For 8 crystals of space group P-3m1, the volume per atom, band gap and density were calculated in VASP with r2SCAN+D3(BJ), and the table collects the results. The mean atomic mass followed directly from the chemical formula.

| crystal | volume per atom (Å³) | band gap (eV) | mean atomic mass (u) | density (g/cm³) |
|---|---|---|---|---|
| Mg2CdBi2 | 28.27 | 0.0 | 115.8 | 6.802 |
| HfNbS4 | 20.72 | 0.0 | 66.6 | 5.338 |
| AlB2P3 | 15.96 | 0.0 | 23.6 | 2.454 |
| AlB2As3 | 16.59 | 0.0 | 45.6 | 4.562 |
| AlB2Sb3 | 20.89 | 0.0 | 69.0 | 5.482 |
| In2Se3 | 25.88 | 0.3 | 93.3 | 5.987 |
| BaMg2Bi2 | 33.71 | 1.0 | 120.8 | 5.949 |
| Pd3P2S8 | 22.69 | 1.7 | 49.1 | 3.589 |

- Mg2CdBi2 had the highest density, 6.802 g/cm³, and AlB2P3 the lowest, 2.454 g/cm³.
- A higher density tended to go with a higher mean atomic mass.
- One exception was Mg2CdBi2: its density was higher than that of BaMg2Bi2 (6.802 g/cm³ against 5.949 g/cm³), yet its mean atomic mass was lower (115.8 u against 120.8 u).
- With a volume per atom of 33.71 Å³ against 28.27 Å³, BaMg2Bi2 ended up less dense than Mg2CdBi2 despite its heavier atoms.
- The series AlB2P3 2.454 g/cm³, AlB2As3 4.562 g/cm³, AlB2Sb3 5.482 g/cm³ differed in one element only, taken down a group, and the density rose throughout.
- Averaged over the 3 crystals that contain boron, the density was 4.166 g/cm³, compared with 5.533 g/cm³ for the others.